**Band gaps of crystals of space group P1**

Below you'll find the band gaps of 12 crystals of space group P1. Everything was calculated in GPAW at the HSE06@PBE level. All structures had already been relaxed with r2SCAN before these calculations. The mean atomic mass follows directly from the chemical formula, so no calculation was needed for it.

```
crystal         mean atomic mass (u)  band gap (eV)
Mg3CdSi2Ge2N8                     31          3.736
Si5Ge7N16                         31          4.804
Na6B2Se5S                         42          3.111
LuYSiGeO7                         43          6.276
AlGa3InBP6                        46          1.915
Ba3SrMo4O16                       47          5.832
Rb8SiGeO8                         51          4.086
Zn3Cd2HgS6                        68          2.210
CdAg2HgAs2S6                      73          2.215
Ba4Se3S5                          79          2.175
MgZnCd6Hg2Se10                    98          1.195
CdPb3Te2SeS                      138          0.907
```

Crystals with a larger band gap mostly have a lower mean atomic mass. One exception is Ba3SrMo4O16 against Mg3CdSi2Ge2N8: Ba3SrMo4O16 has the larger band gap (5.832 eV versus 3.736 eV), but its mean atomic mass is higher, 47 u versus 31 u. Likewise, for CdAg2HgAs2S6 and AlGa3InBP6 the band gap is larger for CdAg2HgAs2S6 (2.215 eV vs. 1.915 eV), while the mean atomic mass of CdAg2HgAs2S6 is higher, 73 u against 46 u. Take the 3 crystals that contain oxygen: mean band gap 5.398 eV. The others: mean band gap 2.474 eV.